### Computed lattice parameter a, band gap and density in crystals of space group Fm-3m that contain oxygen

For this exercise I calculated the lattice parameter a, band gap and density of 9 crystals of space group Fm-3m that contain oxygen with PBE, running SIESTA 5.4.2, and collected the results in the table below. I did not calculate the mean atomic mass. It comes directly from the chemical formula.

| crystal | mean atomic mass (u) | a (Å) | band gap (eV) | density (g/cm³) |
|---|---|---|---|---|
| Ba2ZrHfO6 | 64.04 | 8.447 | 3.24 | 7.1 |
| In6IrSi2O8 | 62.66 | 10.227 | 0.00 | 6.6 |
| Ba2RuSnO6 | 59.04 | 8.298 | 0.00 | 6.9 |
| Ba2MgWO6 | 57.88 | 8.194 | 2.80 | 7.0 |
| La2ScInO6 | 53.36 | 8.255 | 2.65 | 6.3 |
| La2ScGaO6 | 48.85 | 7.989 | 3.14 | 6.4 |
| Sr2MgReO6 | 48.17 | 7.963 | 0.00 | 6.3 |
| La2ScAlO6 | 44.58 | 7.874 | 3.18 | 6.1 |
| Sr2CaMoO6 | 40.73 | 8.307 | 1.95 | 4.7 |

I find no clear connection between lattice parameter a and band gap among these crystals. Moving one element down its group gives La2ScAlO6 3.18 eV, La2ScGaO6 3.14 eV, La2ScInO6 2.65 eV. The band gap decreases throughout. Keep in mind that these calculations say nothing about whether each crystal can actually be made. Some are known only on paper.